Calculations with MACE-MPA-0 in MACE yield the elastic constant C33 and elastic constant C13 for 17 crystals that contain gallium. These values make up the table. The formula alone fixes the mean atomic mass listed in the table.

```
crystal             C33 (GPa)  mean atomic mass (u)  C13 (GPa)
Ga2Fe3Mo3 (R-3m)       365.33                 74.35     128.96
AlGaRu2 (P4/mmm)       338.29                 74.71     119.21
GaPd5P (P4/mmm)        218.48                 90.40     115.17
ScGa3O6 (R3)           265.74                 35.01     108.83
Mn2GaTlNi4 (R-3m)      159.76                 77.34      87.64
La2GaInO6 (R-3)        234.73                 55.84      85.68
Al5Ga5As2C6 (P3m1)     206.72                 39.19      83.95
GaAlN2 (R-3m)          491.20                 31.18      82.79
Ga2Ge (I4/mcm)          65.62                 70.69      50.39
CaGa2CdPd (P4/nmm)      80.68                 79.67      50.09
CeTi2Ga2Sb (P4mm)       48.92                 82.84      48.03
AlGa6As3P4 (R3m)       146.30                 56.71      42.58
KGaO2 (R-3m)           222.04                 35.20      42.37
AlGaIn2SbAs3 (R3m)      95.71                 84.11      30.75
Sr3Ga2Se6 (I4/mmm)      83.71                 79.65      26.41
AlGa4In3Sb8 (P3m1)      89.23                101.53      24.89
Ga6O (R-3m)             58.93                 62.05      22.09
```

The elastic constant C33 is highest for GaAlN2 (491.20 GPa). It is lowest for CeTi2Ga2Sb (48.92 GPa). As a rule, a higher elastic constant C33 goes with a higher elastic constant C13, though the rule need not hold for every pair. One exception is GaAlN2. Its elastic constant C33 of 491.20 GPa exceeds the 218.48 GPa of GaPd5P, but its elastic constant C13 (82.79 GPa) is lower than that of GaPd5P (115.17 GPa). Similar elastic constants C33 need not mean similar elastic constants C13. For GaPd5P and KGaO2 the elastic constant C33 is 218.48 GPa and 222.04 GPa, while the elastic constant C13 is 115.17 GPa and 42.37 GPa.